Results for point defects in crystals that contain germanium: substitution energy and distance to the site's neighbours

PET-OMat-S calculations in UPET gave the substitution energy and distance to the site's neighbours listed here for 10 point defects in crystals that contain germanium.

| crystal | crystal structure | defect | substitution energy (eV) | mean distance to neighbours (Å) |
|---|---|---|---|---|
| Sc2Ge2S5 | – | Br-doped, sheet, cell of 36 atoms | -0.2 | 2.778 |
| Fe3Ge | Cu3Au type | Mn-doped, cell of 32 atoms | -0.1 | 2.578 |
| SiGe3 | R3m | As-doped, cell of 28 atoms | 0.2 | 2.543 |
| LaAl2Ge2 | P-3m1 | Sb-doped, cell of 30 atoms | 0.4 | 2.760 |
| SiGe | P3m1 | B-doped, cell of 36 atoms | 0.8 | 2.127 |
| Si3Ge7 | R3m | B-doped, cell of 30 atoms | 0.8 | 2.144 |
| GeSb2Se4 | – | Bi-doped, sheet, cell of 28 atoms | 1.2 | 2.844 |
| Ti6Ni16Ge7 | Fm-3m | Mn-doped, cell of 29 atoms | 1.3 | 2.944 |
| Co4Si3Ge | R3 | In-doped, cell of 32 atoms | 1.5 | 2.663 |
| Ge3N4 | I-43d | Bi-doped, cell of 28 atoms | 3.8 | 2.195 |

Of the crystals listed, Bi-doped Ge3N4 had the highest substitution energy, 3.8 eV, and Br-doped Sc2Ge2S5 the lowest substitution energy, -0.2 eV. Across these crystals, the substitution energy showed no clear dependence on the distance to the site's neighbours.

The energies listed are for neutral defects, where atoms were exchanged with the pure elements.